Calculated minimum direct gaps for crystals of space group I4/mcm

Calculations with GLLB-SC in GPAW 26.7.0 give the minimum direct gaps of 12 crystals of space group I4/mcm. The table collects the results. A prior relaxation with r2SCAN provided the crystal structures. The column for mean atomic mass is taken from the formula alone, not from the calculations.

| crystal | mean atomic mass (u) | minimum direct gap (eV) |
|---|---|---|
| CdPbSe2 | 119.4 | 0.6 |
| InTlSe2 | 119.3 | 1.7 |
| GaTlTe2 | 132.3 | 1.3 |
| InTlTe2 | 143.6 | 1.5 |
| CaTiO3 | 27.2 | 4.4 |
| KSn2I5 | 113.9 | 2.8 |
| KSn2Br5 | 84.5 | 4.1 |
| NaInTe2 | 98.3 | 1.7 |
| TlSe | 141.7 | 1.2 |
| GaTlS2 | 84.6 | 1.8 |
| CdPbTe2 | 143.7 | 0.9 |
| GaTlSe2 | 108.0 | 1.4 |

Among these crystals, the minimum direct gap of CaTiO3 is largest, namely 4.4 eV. That of CdPbSe2 is smallest, namely 0.6 eV. An inverse trend is visible. Crystals with a higher mean atomic mass mostly show a smaller minimum direct gap. InTlTe2 is an exception. Its mean atomic mass is higher than that of CdPbSe2 (143.6 u against 119.4 u). Yet its minimum direct gap, 1.5 eV, is larger than that of CdPbSe2, 0.6 eV. The series GaTlS2 1.8 eV, GaTlSe2 1.4 eV, GaTlTe2 1.3 eV follows one group downwards. At each step the minimum direct gap becomes smaller. In mean atomic mass, KSn2Br5 and GaTlS2 are nearly alike, at 84.5 u and 84.6 u. In minimum direct gap they differ clearly, at 4.1 eV and 1.8 eV.